### Calculated bulk modulus, shear modulus, Debye temperature and maximum zone-centre phonon frequency without LO shift for crystals that contain magnesium

This table records the bulk modulus, shear modulus, Debye temperature and maximum zone-centre phonon frequency without LO shift obtained for 11 crystals that contain magnesium. All values were calculated with PBE in Quantum ESPRESSO.

| crystal | structure | bulk modulus (GPa) | shear modulus (GPa) | elastic Debye temperature (K) | max. phonon at Γ, no LO shift (cm⁻¹) |
|---|---|---|---|---|---|
| MgCd2Te2S | Imm2 | 39.9 | 14.27 | 184.4 | 287.69 |
| Mg3Se2S | Imm2 | 48.2 | 17.28 | 279.6 | 319.40 |
| MgZn4CdO6 | Cm | 120.1 | 36.38 | 374.9 | 528.07 |
| MgSnN2 | I-42d | 122.3 | 59.58 | 474.2 | 617.18 |
| RbKMg2F6 | Fm-3m | 65.5 | 42.06 | 479.4 | 453.41 |
| Mg2Si | antifluorite | 54.4 | 45.61 | 566.2 | 273.44 |
| MgO | wurtzite | 111.7 | 47.07 | 598.2 | 516.27 |
| KMgH3 | cubic perovskite | 35.2 | 31.69 | 600.9 | 1161.09 |
| MgO | zinc blende | 114.1 | 47.21 | 601.2 | 479.13 |
| MgTiO3 | cubic perovskite | 183.2 | 87.32 | 735.7 | 613.12 |
| MgSiO3 | R3c | 212.1 | 135.89 | 954.5 | 808.96 |

As a tendency, the shear modulus was higher for crystals with a higher Debye temperature. KMgH3 and MgSnN2 did not follow this tendency. KMgH3 had the higher Debye temperature of the two (600.9 K against 474.2 K), but its shear modulus of 31.69 GPa was lower than the 59.58 GPa of MgSnN2.

MgSiO3 had the highest Debye temperature in the table (954.5 K), and MgCd2Te2S had the lowest Debye temperature (184.4 K). Averaged over the 5 crystals that contain oxygen, the Debye temperature was 652.9 K. For the remaining crystals the mean was 430.8 K.